# Calculated Fermi velocity, density and c-axis Drude plasma energy for crystals that contain silver

Listed below are 15 crystals that contain silver with their Fermi velocity, density and c-axis Drude plasma energy, all calculated in the unnamed code with PBEsol.

| crystal | mean Fermi velocity (×10⁵ m/s) | density (g/cm³) | c-axis Drude plasma energy (eV) |
|---|---|---|---|
| TiAgIr2 (P4/mmm) | 3.115 | 15.33 | 3.600 |
| NiAgRu2 (P4/mmm) | 3.171 | 11.41 | 4.892 |
| AgPt2 (I4/mmm) | 3.341 | 17.79 | 4.514 |
| AgRh (P3m1) | 3.387 | 11.67 | 4.470 |
| TiAgRuW (P4mm) | 3.432 | 11.76 | 2.129 |
| Ag2RhIr (P3m1) | 3.930 | 14.04 | 4.711 |
| AgMo (P4/nmm) | 4.040 | 10.45 | 5.158 |
| TiAgPt2 (P-6m2) | 4.459 | 14.66 | 2.590 |
| AgPd2Sn (P4/mmm) | 5.093 | 11.10 | 5.379 |
| AlAg (NiAs type) | 8.229 | 6.89 | 6.846 |
| AgPt (R-3m) | 8.504 | 16.11 | 5.470 |
| CuAgGe2 (P-3m1) | 9.181 | 7.72 | 6.176 |
| AgSn3 (P-3m1) | 9.250 | 8.05 | 6.394 |
| Ag3Sn (I4/mmm) | 9.337 | 10.09 | 6.227 |
| AgSb (WC type) | 11.638 | 8.63 | 7.107 |

Of the crystals listed, AgSb has the highest Fermi velocity, at 11.638 ×10⁵ m/s, and TiAgIr2 the lowest, at 3.115 ×10⁵ m/s. A higher Fermi velocity mostly goes with a higher c-axis Drude plasma energy.

Compared with NiAgRu2, TiAgPt2 has the higher Fermi velocity (4.459 ×10⁵ m/s against 3.171 ×10⁵ m/s) and still the lower c-axis Drude plasma energy (2.590 eV against 4.892 eV). A mean Fermi velocity of 3.669 ×10⁵ m/s holds for the 3 crystals that contain titanium, and one of 6.592 ×10⁵ m/s for the others.